Here we turn to 6 point defects in crystals that contain oxygen. Their maximum atomic spin moment and maximum gap near the Fermi level, as calculated with mBEEF in VASP, are listed in the table that follows. The crystal structures used here had been relaxed beforehand with r2SCAN.

| crystal | crystal structure | defect | max. spin moment of an atom (μB) | max. gap near the Fermi level (eV) |
|---|---|---|---|---|
| InGaZnO4 | R3m | Au-doped, cell of 28 atoms | 0.48 | 0.41 |
| SnO2 | P4_2/mnm | Zn-doped, cell of 24 atoms | 0.25 | 1.67 |
| SrSnO3 | Imma | 2.78% P | 0.36 | 0.97 |
| LuScB2O6 | R-3 | Sc vacancy, cell of 39 atoms | 0.33 | 4.47 |
| ZnGeO3 | Pnma | In-doped, cell of 40 atoms | 0.09 | 2.49 |
| In2Ge2O7 | Fd-3m | B-doped, cell of 44 atoms | 0.43 | 1.24 |

The table suggests that the maximum gap near the Fermi level generally runs against the maximum atomic spin moment: crystals whose maximum atomic spin moment is larger mostly have a maximum gap near the Fermi level that is smaller. The tendency does not hold for the Sc vacancy in LuScB2O6 and Zn-doped SnO2. With a larger maximum atomic spin moment (0.33 μB against 0.25 μB), the Sc vacancy in LuScB2O6 still has a larger maximum gap near the Fermi level (4.47 eV against 1.67 eV).